## Minimum direct gaps calculated for crystals that contain aluminium

For 8 crystals that contain aluminium, the minimum direct gaps were calculated with r2SCAN using Quantum ESPRESSO, and the results are collected in the table. All structures used here had first been relaxed with LDA. The mean atomic mass was taken from the chemical formula and was not calculated.

```
crystal	structure	mean atomic mass (u)	minimum direct gap (eV)
AlB2N3	P6_3mc	15.1	5.61
Al2CO	P-6m2	20.5	2.50
ScAlO3	R-3	24.0	5.34
AlP	zinc blende	29.0	3.92
YAlO3	R-3	32.8	5.49
LaScAl2O6	R32	33.4	4.52
LaYAl2O6	R32	37.8	5.32
LaAlO3	cubic perovskite	42.8	4.07
```

The largest minimum direct gap in the table was found for AlB2N3 (5.61 eV), the smallest minimum direct gap for Al2CO (2.50 eV). The minimum direct gap did not follow the mean atomic mass in any clear way across these crystals.